Films that contain tin and their surface energy, ionisation energy and electron affinity

The surface energy, ionisation energy and electron affinity given here for 10 films that contain tin are calculated values, obtained with PBE in Quantum ESPRESSO 7.5.

\begin{tabular}{lrrrrr}
\hline
crystal & crystal structure & film & surface energy (J/m²) & ionisation energy (eV) & electron affinity (eV) \\
\hline
ZnSnN2(11-20) & R3m & 8.5 Å & 1.16 & 5.130 & 4.96 \\
SnS2(110) & I-42d & 6.5 Å & 0.49 & 6.564 & 4.96 \\
Zr2SiSnO8(100) & I-4m2 & 3.4 Å & 0.81 & 6.626 & 4.31 \\
SnSe(001) & rock salt & 9.0 Å & 0.21 & 4.206 & 3.85 \\
SnPb2Se2S(11-20) & P3m1 & 8.6 Å & 0.20 & 4.477 & 3.46 \\
Si2GeSnC2(010) & Cm & 7.0 Å & 1.13 & 4.725 & 4.46 \\
CdSnSb2(11-20) & R3m & 4.7 Å & 0.27 & 4.921 & 4.21 \\
MgSnBi2(11-20) & R3m & 9.7 Å & 0.29 & 4.384 & 4.28 \\
MgSnO2(100) & P4/nmm & 9.3 Å & 0.63 & 4.942 & 3.70 \\
SrSnN2(100) & P4/nmm & 4.0 Å & 0.69 & 3.488 & 3.04 \\
\hline
\end{tabular}

A general tendency is observed for the ionisation energy and the electron affinity to rise together. An exception is formed by MgSnO2(100) and MgSnBi2(11-20): MgSnO2(100) has the higher ionisation energy (4.942 eV against 4.384 eV), yet its electron affinity is smaller (3.70 eV against 4.28 eV). A further exception is formed by Zr2SiSnO8(100) and ZnSnN2(11-20): Zr2SiSnO8(100) has the higher ionisation energy of the two (6.626 eV against 5.130 eV), yet its electron affinity is smaller than that of ZnSnN2(11-20) (4.31 eV against 4.96 eV). The ionisation energy ranges from 3.488 eV for SrSnN2(100) to 6.626 eV for Zr2SiSnO8(100).